The mean nearest-neighbour distance and formation energy of 12 crystals that contain tungsten were calculated with PBE in CP2K and are gathered in the table that follows.

\begin{tabular}{lrrr}
\hline
crystal & structure & mean nearest-neighbour distance (Å) & formation energy (eV/atom) \\
\hline
Ca2WMoO8 & I-4 & 1.909 & -2.623 \\
HfWSi2O8 & Pm & 1.875 & -2.494 \\
TiWO4 & Pnc2 & 1.954 & -2.392 \\
WO3 & P2\_1/c & 1.792 & -2.242 \\
Mg2WGeO6 & R3 & 1.988 & -2.124 \\
WSi2GeO8 & P3 & 1.667 & -1.912 \\
Hf2Nb2WN5 & Immm & 2.210 & -1.109 \\
ZrTa4WC6 & P3m1 & 2.222 & -0.613 \\
Hf3WSi5Ge3 & P2 & 2.636 & -0.361 \\
PtIrWMo & Pmm2 & 2.752 & -0.324 \\
WSiC2 & P-4m2 & 1.950 & 0.419 \\
WSb2 & Fdd2 & 2.709 & 0.439 \\
\hline
\end{tabular}

Of the crystals in the table, WSb2 has the highest formation energy, at 0.439 eV/atom, and Ca2WMoO8 has the lowest, at -2.623 eV/atom. Crystals with a larger mean nearest-neighbour distance tend to have a higher formation energy as well, though the trend is not strict. Among the crystals that break the pattern are Ca2WMoO8 and WSi2GeO8, where a larger mean nearest-neighbour distance for Ca2WMoO8 (1.909 Å against 1.667 Å) goes with a lower formation energy (-2.623 eV/atom against -1.912 eV/atom). Taking only the 6 crystals that contain oxygen, the formation energy averages -2.298 eV/atom, whereas the others average -0.258 eV/atom. With a mean nearest-neighbour distance of 1.954 Å for TiWO4 and 1.950 Å for WSiC2, the two are close in this respect, whereas the formation energy is -2.392 eV/atom for TiWO4 and 0.419 eV/atom for WSiC2.

It should be kept in mind that calculations like these cannot tell whether all of the crystals are realisable, and some have never been made.